**Results of a calculation of maximum atomic spin moment, work function, density of states near the Fermi level and surface energy for films that contain copper**

We calculated the maximum atomic spin moment, work function, density of states near the Fermi level and surface energy of 10 films that contain copper with PBE as implemented in VASP, and the table that follows reports the values obtained.

```
crystal         crystal structure    film  max. spin moment of an atom (μB)  work function (eV)  DOS within 0.2 eV of the Fermi level (states/eV per atom)  surface energy (J/m²)
Ni2Cu3(001)                  Immm  12.7 Å                               0.3                4.51                                                      1.041                   2.29
Ni2CuIr(110)                 Pmmm   4.2 Å                               0.6                5.11                                                      1.445                   1.84
CoCu2(0001)                 P-3m1   6.3 Å                               1.6                4.89                                                      1.095                   1.43
Co3Cu2(001)                  Immm  12.6 Å                               1.7                4.44                                                      1.023                   1.68
Co2Cu(100)                   C2/m   9.0 Å                               1.7                4.48                                                      0.962                   1.95
CoNiCu(010)                  Imm2   9.0 Å                               1.9                4.74                                                      1.237                   2.01
MnAl2Cu(110)               P4/mmm   8.0 Å                               3.1                4.58                                                      0.569                   1.51
MnCu5(001)                   P2/m  19.0 Å                               3.4                4.61                                                      0.451                   1.25
MnCuSe2(11-20)               R-3m   3.7 Å                               3.7                5.26                                                      0.336                   0.21
MnCu(11-20)                  R-3m   5.1 Å                               3.9                4.01                                                      0.809                   1.52
```

Crystals with a higher surface energy tend to have a higher density of states near the Fermi level as well, although the trend is not strict. Not all crystals follow the trend, as Ni2Cu3(001) and Ni2CuIr(110) show. The surface energy is higher for Ni2Cu3(001) (2.29 J/m² versus 1.84 J/m²), but the density of states near the Fermi level of Ni2Cu3(001), 1.041 states/eV per atom, is lower than that of Ni2CuIr(110), 1.445 states/eV per atom. The surface energy spans a range from 0.21 J/m² for MnCuSe2(11-20) up to 2.29 J/m² for Ni2Cu3(001).